**Bulk modulus and minimum optical phonon frequency for crystals of three elements**

The table below lists the bulk modulus and minimum optical phonon frequency of 18 crystals of three elements, all calculated with SevenNet-0 in SevenNet 0.13.0.

| crystal | structure | bulk modulus (GPa) | min. optical phonon at Γ (cm⁻¹) |
|---|---|---|---|
| MgGeO2 | R-3m | 136 | −168.3 |
| YGaPb | P-62m | 55 | 33.1 |
| Cu2AgSn | Amm2 | 98 | 33.6 |
| K2Ba3Sr3 | R3m | 16 | 34.3 |
| Li6Hf2S7 | C2/c | 45 | 47.2 |
| Mg3Te2Se | I-4m2 | 38 | 50.8 |
| AlIn4As5 | I-4 | 46 | 61.8 |
| MnFe3Ni12 | P4/mmm | 176 | 66.9 |
| NaCrTe2 | R-3m | 34 | 84.4 |
| Zr2Hf3N5 | C2/m | 270 | 92.8 |
| Co8Si3Ge5 | R3 | 166 | 95.8 |
| Si4GeC5 | R3m | 202 | 115.8 |
| MgGeN2 | P2_1/c | 129 | 116.7 |
| InFeO3 | R32 | 165 | 122.0 |
| NbVSi4 | C2/m | 176 | 133.8 |
| RhIrO4 | Cmmm | 248 | 137.6 |
| Sc5InN6 | C2/m | 191 | 154.4 |
| BSbO4 | I4_1/amd | 199 | 166.1 |

The highest bulk modulus in the table is that of Zr2Hf3N5, at 270 GPa. At the other end stands K2Ba3Sr3, with 16 GPa. As a rule, the minimum optical phonon frequency and the bulk modulus rise together here, although the rule need not hold for every pair. Not every pair follows this. Although NaCrTe2 has a higher minimum optical phonon frequency than MgGeO2 (84.4 cm⁻¹ against −168.3 cm⁻¹), its bulk modulus is lower (34 GPa against 136 GPa).

A word on reading the table: the phonon frequencies shown as negative are imaginary frequencies. They show that this form of the structure is not stable.